# Calculated interlayer binding energy and mean nearest-neighbour distance of sheets that contain iodine

The table lists the interlayer binding energy and mean nearest-neighbour distance of 7 sheets that contain iodine, as calculated with rev-vdW-DF2 in VASP.

```
crystal                            form  binding energy of the two layers (J/m²)  mean nearest-neighbour distance (Å)
CrPI       turned 180°, P over a hollow                                     0.54                                2.501
CoI2     turned 180°, I over a deeper I                                     0.29                                2.648
Ag2IBr        parallel, I over a hollow                                     0.23                                2.785
FeI2        parallel, I over a deeper I                                     0.24                                2.803
LuTlPI             parallel, Tl over Lu                                     0.22                                2.862
GeIBr             turned 180°, I over I                                     0.21                                2.899
SrPbPI              parallel, Pb over I                                     0.16                                2.996
```

When the crystals are compared by mean nearest-neighbour distance, those with the larger values are mostly found to have a lower interlayer binding energy. FeI2 and Ag2IBr go against this. Although the mean nearest-neighbour distance of FeI2 (2.803 Å) is larger than that of Ag2IBr (2.785 Å), a higher interlayer binding energy is obtained for FeI2: 0.24 J/m² against 0.23 J/m².